Density of states near the Fermi level, surface energy and mean nearest-neighbour distance across films that contain titanium

The numbers below are calculated, not measured. They give density of states near the Fermi level, surface energy and mean nearest-neighbour distance for 9 films that contain titanium, from PBE runs in VASP 6.6.1.

<table>
<tr><th>crystal</th><th>crystal structure</th><th>film</th><th>DOS within 0.2 eV of the Fermi level (states/eV per atom)</th><th>surface energy (J/m²)</th><th>mean nearest-neighbour distance (Å)</th></tr>
<tr><td>TiCuSn(10-10)</td><td>P6_3mc</td><td>15.3 Å</td><td>0.71</td><td>1.307</td><td>2.671</td></tr>
<tr><td>TiCo2Sn(110)</td><td>Heusler</td><td>6.5 Å</td><td>0.65</td><td>1.631</td><td>2.521</td></tr>
<tr><td>TiCuSb(11-20)</td><td>P6_3/mmc</td><td>9.0 Å</td><td>1.10</td><td>0.741</td><td>2.677</td></tr>
<tr><td>Ti3Co2Mo(110)</td><td>Fmm2</td><td>4.3 Å</td><td>1.21</td><td>2.118</td><td>2.342</td></tr>
<tr><td>HfTiN2(100)</td><td>P4/nmm</td><td>7.8 Å</td><td>0.53</td><td>2.588</td><td>2.092</td></tr>
<tr><td>TiCu(11-20)</td><td>WC type</td><td>4.1 Å</td><td>1.35</td><td>1.523</td><td>2.599</td></tr>
<tr><td>Ti3CN2(100)</td><td>P2_1/m</td><td>10.5 Å</td><td>0.41</td><td>2.904</td><td>2.019</td></tr>
<tr><td>TiCuGe(100)</td><td>Cmcm</td><td>5.6 Å</td><td>0.88</td><td>1.611</td><td>2.518</td></tr>
<tr><td>ZrTi2N3(010)</td><td>Immm</td><td>8.8 Å</td><td>0.50</td><td>1.265</td><td>2.096</td></tr>
</table>

Mean nearest-neighbour distance and surface energy tend to go opposite ways. Where the mean nearest-neighbour distance is larger, the surface energy is usually lower. ZrTi2N3(010) and TiCo2Sn(110) are a counterexample. With 2.521 Å against 2.096 Å, TiCo2Sn(110) has the larger mean nearest-neighbour distance. But its surface energy is higher: 1.631 J/m², against 1.265 J/m² for ZrTi2N3(010).